The volume per atom and minimum direct gap of 9 crystals of space group P3m1 are listed in the table below. All values were calculated at the LDA level with SIESTA.

```
crystal,volume per atom (Å³),minimum direct gap (eV)
B3AsPN,10.29,0.41
B3SbAs2,14.99,1.78
GaB2SbP2,16.33,0.59
MoSeS,18.14,1.26
LiGaS2,19.18,0.64
Si5Ge,20.27,1.38
Al2GaInP4,21.28,1.11
W3MoTe3Se5,21.33,0.69
Mg2Cd4Te3Se3,29.44,0.58
```

The volume per atom ranges from 10.29 Å³ for B3AsPN to 29.44 Å³ for Mg2Cd4Te3Se3. When the minimum direct gap is compared with the volume per atom, no clear pattern emerges. For the 3 crystals that contain boron, the volume per atom averages 13.87 Å³, against 21.61 Å³ for all other entries.